## Data set of mean nearest-neighbour distance and density for crystals that contain silicon

For 12 crystals that contain silicon, the table reports the mean nearest-neighbour distance and density. These are calculated values: the unnamed code was used with PBEsol throughout. The mean atomic mass depends only on the formula and is listed for reference, not as a calculated result.

| crystal | mean nearest-neighbour distance (Å) | mean atomic mass (u) | density (g/cm³) |
|---|---|---|---|
| Si5C3 (Amm2) | 1.827 | 22.1 | 3.0 |
| LaYSiGeO7 (P1) | 1.796 | 40.0 | 4.7 |
| Si5Ge3 (Amm2) | 2.374 | 44.8 | 3.5 |
| TiMoSiC (P6_3mc) | 2.227 | 46.0 | 6.1 |
| SiGe (zinc blende) | 2.399 | 50.4 | 3.9 |
| Sr5V5Si6 (Cm) | 2.504 | 53.8 | 3.8 |
| LaAlSi2 (P-3m1) | 2.620 | 55.5 | 4.4 |
| Co3Mo3Si2Sn2 (Pm) | 2.359 | 75.8 | 8.4 |
| Ta5V2SiC6 (R3m) | 2.183 | 79.1 | 11.7 |
| Sr5Re5Si6 (Cm) | 2.593 | 96.1 | 6.7 |
| HfRuSi (P-62m) | 2.548 | 102.5 | 11.1 |
| Pd2Pt3Si3Ge2 (Cmmm) | 2.566 | 102.8 | 11.6 |

Ta5V2SiC6 has the highest density in this set, 11.7 g/cm³, while Si5C3 has the lowest, 3.0 g/cm³. The mean atomic mass and the density tend to go together in this table: a higher mean atomic mass usually comes with a higher density. Sr5V5Si6 and LaYSiGeO7 go against this tendency. The mean atomic mass of Sr5V5Si6 (53.8 u) is higher than that of LaYSiGeO7 (40.0 u), yet its density (3.8 g/cm³) is lower than the density of LaYSiGeO7 (4.7 g/cm³). The greater room taken up by the atoms of Sr5V5Si6 accounts for its lower density. At 23.33 Å³ per atom against 14.14 Å³ for LaYSiGeO7, this outweighs the effect of the heavier atoms in Sr5V5Si6.